### A table of elastic constant C11, elastic constant C44 and Debye temperature for crystals that contain fluorine

Here we have calculated the elastic constant C11, elastic constant C44 and Debye temperature for 10 crystals that contain fluorine, using PBEsol as the method and VASP 6.6.1 as the program, and collected the results in a table.

| crystal | structure | C11 (GPa) | C44 (GPa) | elastic Debye temperature (K) |
|---|---|---|---|---|
| LiZnAlF6 | P312 | 160.5 | 52.0 | 536.1 |
| CaHF | P4/nmm | 111.8 | 32.4 | 539.4 |
| CdSnF6 | R-3 | 29.4 | 28.5 | 233.7 |
| SrBrF | P4/nmm | 83.8 | 28.0 | 263.9 |
| KFeF3 | cubic perovskite | 131.8 | 24.5 | 394.4 |
| BaAgTeF | P4/nmm | 93.5 | 16.8 | 188.6 |
| BaPbF6 | R-3m | 80.6 | 15.5 | 241.6 |
| NaHF2 | I4/mcm | 82.8 | 11.8 | 442.9 |
| Cs2CuBiF6 | P4/mmm | 108.7 | 11.0 | 200.7 |
| Cs2GeF6 | Fm-3m | 26.6 | 6.9 | 156.1 |

If we sort the table by elastic constant C44, LiZnAlF6 comes out on top with 52.0 GPa, and Cs2GeF6 sits at the bottom with 6.9 GPa. The Debye temperature and the elastic constant C44 generally go up together here: where the Debye temperature is higher, the elastic constant C44 is usually higher too. The comparison of NaHF2 with CdSnF6 goes against the trend. Although NaHF2 has the higher Debye temperature of the two, 442.9 K rather than 233.7 K, its elastic constant C44 is lower: 11.8 GPa against 28.5 GPa. LiZnAlF6 and CaHF are close in Debye temperature, at 536.1 K and 539.4 K, but they differ clearly in elastic constant C44, which is 52.0 GPa for LiZnAlF6 and 32.4 GPa for CaHF.